Crystals of space group P3m1 that contain phosphorus, with calculated elastic constant C33, elastic constant C13 and Poisson's ratio

The table lists elastic constant C33, elastic constant C13 and Poisson's ratio for 13 crystals of space group P3m1 that contain phosphorus. All values were calculated with PET-OMat-S in UPET 0.3.1.

| crystal | C33 (GPa) | C13 (GPa) | Poisson's ratio |
|---|---|---|---|
| CrWP2 | 446 | 162.9 | 0.2329 |
| TiTaMoP3 | 388 | 132.7 | 0.2396 |
| GaB5As3P3 | 270 | 61.8 | 0.2139 |
| Ga3AsPN | 176 | 45.3 | 0.2772 |
| AlBP2 | 315 | 41.1 | 0.2037 |
| B3SbAsP | 298 | 40.5 | 0.1666 |
| Al3As2P | 146 | 35.8 | 0.2569 |
| Al4In2BiAs4P | 107 | 34.2 | 0.2924 |
| Al6Sb3As2P | 118 | 30.5 | 0.2626 |
| Ga3As2P | 135 | 29.1 | 0.2358 |
| In3As2P | 101 | 27.0 | 0.2712 |
| In6Sb3As2P | 80 | 24.5 | 0.2957 |
| AlGaBiP | 99 | 24.4 | 0.3079 |

The Poisson's ratio of AlGaBiP is 0.3079, the highest here. The Poisson's ratio of B3SbAsP is 0.1666, the lowest here. A higher Poisson's ratio mostly goes with a lower elastic constant C33 in this table. Compare CrWP2 with B3SbAsP. CrWP2 has the higher Poisson's ratio (0.2329 against 0.1666), but its elastic constant C33 is higher (446 GPa against 298 GPa). Down one group: Al3As2P 0.2569, Ga3As2P 0.2358, In3As2P 0.2712. The Poisson's ratio does not change in one direction.